**Table of band gap on the k-point mesh and net spin moment per atom for crystals that contain oxygen**

We calculated the band gap on the k-point mesh and net spin moment per atom of 7 crystals that contain oxygen with r2SCAN, using VASP, and collected the results in this table. The structures used here come from an earlier relaxation with PBE+U. Gaps under 0.1 eV are given as zero. Unlike the other columns, the mean atomic mass is simply worked out from each formula.

```
crystal              mean atomic mass (u)  gap on the k-point mesh (eV)  net moment per atom (μB)
Li2NbNi3O8 (P6_3mc)                  29.3                           0.0                     0.214
K2VB2O6 (R-3m)                       22.4                           0.6                     0.090
SrVGeO4 (Pnma)                       39.3                           0.7                     0.000
MnAlHg2O5 (Ima2)                     62.6                           0.0                     0.444
Ba3Cr2O5F2 (I4/mmm)                  52.8                           1.9                     0.000
LiGa3Fe2O8 (Pmna)                    32.6                           1.1                     0.000
NaYCr3O8 (P3m1)                      30.5                           0.0                     0.462
```

Crystals with a larger net spin moment per atom tend to have a smaller band gap on the k-point mesh.

Keep in mind that these results say nothing about whether each crystal can be made. Some are known only from calculations.